## Films with (110) faces: work function and density of states near the Fermi level

We calculated the work function and density of states near the Fermi level of 8 films with (110) faces with PBEsol+D3(BJ), using GPAW 26.7.0, and the results are listed below. The geometries come from an earlier relaxation with PBEsol.

```
crystal         crystal structure                    film  work function (eV)  DOS within 0.2 eV of the Fermi level (states/eV per atom)
AlSb(110)                       –  8 Å, Sb at the surface               4.894                                                       0.40
AlGaAu(110)          half-Heusler                   6.4 Å               4.594                                                       0.38
LiZn2HgP2(110)                  –  8 Å, Hg at the surface               4.907                                                       0.37
Al2BiSb(110)                    –  8 Å, Bi at the surface               4.508                                                       0.35
GaInSe2(110)               P4/mmm                   5.7 Å               4.448                                                       0.34
Al2Cu(110)           antifluorite                  10.1 Å               4.484                                                       0.32
Au(110)                       fcc                   7.2 Å               4.699                                                       0.27
Al2SbAs(110)                    –  8 Å, As at the surface               4.897                                                       0.25
```

In this table there is no clear relation between density of states near the Fermi level and work function. The highest density of states near the Fermi level in the table belongs to AlSb(110) (0.40 states/eV per atom). The lowest density of states near the Fermi level belongs to Al2SbAs(110) (0.25 states/eV per atom).